## Comparing change in volume per atom and distance to the site's neighbours across point defects in crystals that contain gallium

We calculated the change in volume per atom and distance to the site's neighbours of 18 point defects in crystals that contain gallium with CHGNet 0.3.0. The calculations were run in the chgnet package. The results are in the table.

| crystal | crystal structure | defect | change in volume (%) | mean distance to neighbours (Å) |
|---|---|---|---|---|
| Al3Ga2InN6 | P3m1 | Ge-doped, cell of 36 atoms | 0.7 | 1.93 |
| GaIn3O6 | R3 | Ge-doped, cell of 40 atoms | 0.0 | 1.96 |
| GaAlN2 | P3m1 | 12.5% O, +0.5% biaxial strain in the (0001) plane | 0.7 | 2.00 |
| GaInO3 | R32 | 8.33% N | 0.6 | 2.08 |
| Ga2O3 | C2/m | 25% Hg | 8.1 | 2.17 |
| GaCuS2 | I-42d | Si-doped, cell of 32 atoms | −0.7 | 2.17 |
| MgGaInO4 | R3m | 6.25% N | 0.7 | 2.18 |
| Ga4AsPN2 | P3m1 | 25% Cd | 6.3 | 2.25 |
| Ga2PbO4 | Ama2 | 4.17% Br | 6.3 | 2.60 |
| Ga2In2As3P | R3m | 16.7% Ge | −0.4 | 2.61 |
| Al4Ga2Sb3As3 | Cm | 11.1% Se | −1.2 | 2.62 |
| SrGaCu2 | R-3m | 25% Cd | 2.5 | 2.63 |
| GaAlSb2 | R3m | 14.3% Zn | −0.6 | 2.65 |
| Al2GaAs3 | Imm2 | In-doped, cell of 30 atoms | 1.4 | 2.66 |
| GaIn3As4 | R3m | Hg-doped, cell of 32 atoms | 0.0 | 2.68 |
| GaRu | P4/mmm | 6.25% In, −1.5% biaxial strain in the (001) plane | 1.5 | 2.71 |
| Ga2Cu | P4/mmm | 25% Pt, −0.75% biaxial strain in the (001) plane | 1.6 | 2.72 |
| GaInCu2Te4 | I-4 | Ge-doped, cell of 32 atoms | 0.3 | 2.73 |

The largest change in volume per atom belongs to Ga2O3 with 25% Hg, with 8.1 %. The smallest change in volume per atom belongs to Al4Ga2Sb3As3 with 11.1% Se, with −1.2 %. The distance to the site's neighbours does not tell us much about the change in volume per atom in this table. There is no clear pattern.